Calculated values only: bulk modulus and mean nearest-neighbour distance of 10 crystals that contain tin, obtained with MACE 0.3.16 at the MACE-MPA-0 level.

```
crystal,bulk modulus (GPa),mean nearest-neighbour distance (Å)
ZnSnAsP (P3m1),51.2,2.49
Si4SnPbC4 (Imm2),135.3,2.04
Si2Ge3Sn2C (Fmm2),59.9,2.20
Ba4TiRuSn2O12 (I4/mmm),141.5,2.20
SnSiO4 (Pc),38.2,1.75
Ge3Sn2Te4Se (R3m),27.6,2.90
MoSn2 (P6_422),95.2,2.88
CuAgSnBi (P3m1),51.6,2.74
Si2GeSnO8 (P1),36.9,1.70
HfSiGeSnO8 (Pmmm),197.6,1.94
```

Of all entries, HfSiGeSnO8 has the highest bulk modulus (197.6 GPa) and Ge3Sn2Te4Se the lowest (27.6 GPa). Plotted against each other, bulk modulus and mean nearest-neighbour distance show no clear pattern for these crystals.